## Crystals that contain silicon: density, volume per atom and formation energy

Each of the 17 crystals that contain silicon in the table was calculated with PBE in SIESTA 5.4.2, and the table gives the resulting density, volume per atom and formation energy.

```
crystal        structure  density (g/cm³)  volume per atom (Å³)  formation energy (eV/atom)
TiSi2C3             P3m1            3.490                  11.1                       0.440
Si3C                  C2            2.604                  15.3                       0.401
Si8GeSnPb2            Cm            4.536                  25.3                       0.260
TiSi2           fluorite            3.258                  17.7                       0.164
Si3Ge4Pb            Amm2            4.830                  25.0                       0.161
Si2Ge3Pb          C222_1            5.207                  25.6                       0.157
SiGe                P3m1            3.732                  22.4                       0.045
Co2Ag2SiGe3           Pm            7.640                  15.7                       0.006
NiRu4Si10           I4/m            5.709                  14.4                      -0.350
CoNi6PdSi4Ge4         Cm            7.175                  13.3                      -0.360
Ti3WSi4             Pmmm            6.194                  14.7                      -0.379
WMo2Si6             C222            7.349                  13.7                      -0.396
Pt4Si3Ge          Cmc2_1           12.225                  15.9                      -0.601
Ti3TaSi3Ge            Pm            6.472                  15.4                      -0.643
ZrNiRuSi2          I-4m2            6.902                  14.8                      -0.780
ZrCo2Si2          I4/mmm            6.471                  13.6                      -0.793
ZnSiO3               R3c            5.405                   8.7                      -2.056
```

In formation energy, the table spans from ZnSiO3, at -2.056 eV/atom, up to TiSi2C3, at 0.440 eV/atom. On the whole, density and formation energy move in opposite directions here: where the density is higher, the formation energy is mostly lower. The comparison of Co2Ag2SiGe3 with ZnSiO3 runs against the tendency: the density of Co2Ag2SiGe3 is higher (7.640 g/cm³ against 5.405 g/cm³), whereas its formation energy is higher (0.006 eV/atom against -2.056 eV/atom).

It is worth remembering that PBE usually overestimates volumes slightly, and the densities therefore come out slightly low.